## Computed ionisation energy and band gap for a set of films that contain caesium

Using GPAW with PBE, I calculated the ionisation energy and band gap of 12 films that contain caesium, and these are the values. I used structures that had been relaxed beforehand with PBEsol.

| crystal | crystal structure | film | ionisation energy (eV) | band gap (eV) |
|---|---|---|---|---|
| Cs2PtC2(11-20) | P-3m1 | 11.2 Å | 1.98 | 0.825 |
| CsCNO(001) | Pnma | 11.2 Å | 5.66 | 4.436 |
| CsBrF6(11-20) | R-3 | 8.0 Å | 8.31 | 3.948 |
| Cs2TiBr3Cl3(11-20) | R3m | 14.8 Å | 6.46 | 1.728 |
| Cs2TiBr2Cl4(110) | Imm2 | 18.0 Å | 6.07 | 1.740 |
| CsI(110) | CsCl type | 9.6 Å | 4.88 | 3.402 |
| CsInTe3(010) | P2_1/c | 19.9 Å | 4.26 | 1.115 |
| CsRbTiF6(11-20) | P3m1 | 12.1 Å | 7.75 | 4.552 |
| CsCl(110) | rock salt | 9.7 Å | 5.49 | 4.296 |
| Cs2HfCl6(111) | Fm-3m | 11.9 Å | 6.83 | 4.302 |
| CsRbSnF6(11-20) | P3m1 | 12.4 Å | 8.00 | 5.168 |
| CsScF4(100) | I-4m2 | 8.1 Å | 8.01 | 6.353 |

Of all entries, CsScF4(100) shows the largest band gap, at 6.353 eV, while the smallest band gap belongs to Cs2PtC2(11-20), at 0.825 eV. In general, where the ionisation energy is higher, the band gap tends to be larger too. This does not hold for CsBrF6(11-20) and CsCNO(001). With 8.31 eV against 5.66 eV, CsBrF6(11-20) has the higher ionisation energy, yet its band gap is smaller: 3.948 eV against 4.436 eV. Cs2TiBr3Cl3(11-20) likewise does not follow the tendency when compared with CsCl(110). Its ionisation energy is higher (6.46 eV versus 5.49 eV), but its band gap is smaller (1.728 eV versus 4.296 eV). Averaged over the 4 crystals that contain fluorine, the band gap is 5.005 eV, against 2.731 eV for the rest.